## Calculated electron affinity, ionisation energy and minimum direct gap of films that contain scandium

Here we consider 8 films that contain scandium and report their electron affinity, ionisation energy and minimum direct gap, which were calculated at the HSE03 level with VASP 6.6.1. All calculations start from crystal structures that were first relaxed with r2SCAN.

| crystal | crystal structure | film | electron affinity (eV) | ionisation energy (eV) | minimum direct gap (eV) |
|---|---|---|---|---|---|
| ScGaN2(11-20) | P3m1 | 5.0 Å | 2.567 | 4.87 | 2.375 |
| Sc5InN6(100) | C2/m | 14.3 Å | 2.777 | 3.77 | 0.988 |
| Sc4AlN5(010) | Immm | 6.7 Å | 2.767 | 4.10 | 1.337 |
| ScCuTe2(11-20) | P3m1 | 8.5 Å | 3.702 | 5.30 | 1.685 |
| Sc3AlN4(010) | C2/m | 4.6 Å | 2.784 | 3.91 | 1.125 |
| ScOF(010) | P2_1/c | 5.1 Å | 1.253 | 4.55 | 3.306 |
| YScN2(010) | C2/m | 5.0 Å | 2.575 | 2.98 | 0.460 |
| Sc3InN4(100) | I4/mmm | 9.0 Å | 2.232 | 4.38 | 2.152 |

A higher ionisation energy generally goes along with a larger minimum direct gap in this set. Not every pair follows this pattern. Although ScCuTe2(11-20) has a higher ionisation energy than ScOF(010), 5.30 eV versus 4.55 eV, its minimum direct gap of 1.685 eV is smaller than that of ScOF(010), which is 3.306 eV. Of all entries, ScOF(010) shows the largest minimum direct gap and YScN2(010) the smallest.